Crystals of space group P4_2/mmc: calculated bulk modulus and elastic constant C33

Calculated values of the bulk modulus and elastic constant C33 for 10 crystals of space group P4_2/mmc are summarized below. The calculations used PET-MAD-S 1.6 as implemented in UPET.

```
crystal,bulk modulus (GPa),C33 (GPa)
SrHgN,57.72,79.36
LiPbAs,35.16,44.86
TiPtMo2,205.82,301.24
SrLiN,55.38,107.11
TaPtMo2,214.83,345.04
NiCu2O3,169.42,410.52
SrAgN,73.87,93.37
NbPtMo2,206.93,347.40
SrInN,60.98,76.61
LiPbP,38.34,51.70
```

Of all entries, TaPtMo2 shows the highest bulk modulus and LiPbAs the lowest, at 214.83 GPa and 35.16 GPa respectively. The bulk modulus and the elastic constant C33 broadly rise together: a higher bulk modulus usually goes with a higher elastic constant C33. TaPtMo2 runs against this trend. Its bulk modulus is higher than that of NiCu2O3 (214.83 GPa against 169.42 GPa), yet its elastic constant C33 is lower (345.04 GPa against 410.52 GPa).